I calculated the volume per atom and density of 8 crystals of space group P-6m2 with MACE-MPA-0 in MACE, and the table below lists the results. I did not calculate the mean atomic mass. It comes from the chemical formula alone.

| crystal | volume per atom (Å³) | mean atomic mass (u) | density (g/cm³) |
|---|---|---|---|
| Ce2NiSi3 | 19.411 | 70.53 | 6.03 |
| KGeAsCl2 | 30.411 | 51.51 | 2.81 |
| CoCu | 11.486 | 61.24 | 8.85 |
| Mg14AlSb | 22.460 | 30.56 | 2.26 |
| Ni2TeSe | 17.253 | 80.99 | 7.79 |
| HfTiNi6 | 12.411 | 72.31 | 9.68 |
| CoCu3 | 11.704 | 62.39 | 8.85 |
| BaCaTi2O6 | 13.970 | 36.91 | 4.39 |

The largest volume per atom here belongs to KGeAsCl2, at 30.411 Å³. At the other end is CoCu, with 11.486 Å³. As a rule, a higher density goes with a smaller volume per atom in this table. HfTiNi6 does not fit this: its density is higher than that of CoCu (9.68 g/cm³ against 8.85 g/cm³), yet its volume per atom is larger (12.411 Å³ against 11.486 Å³). HfTiNi6 is denser than CoCu despite its larger volume per atom, because its atoms weigh more on average (72.31 u against 61.24 u).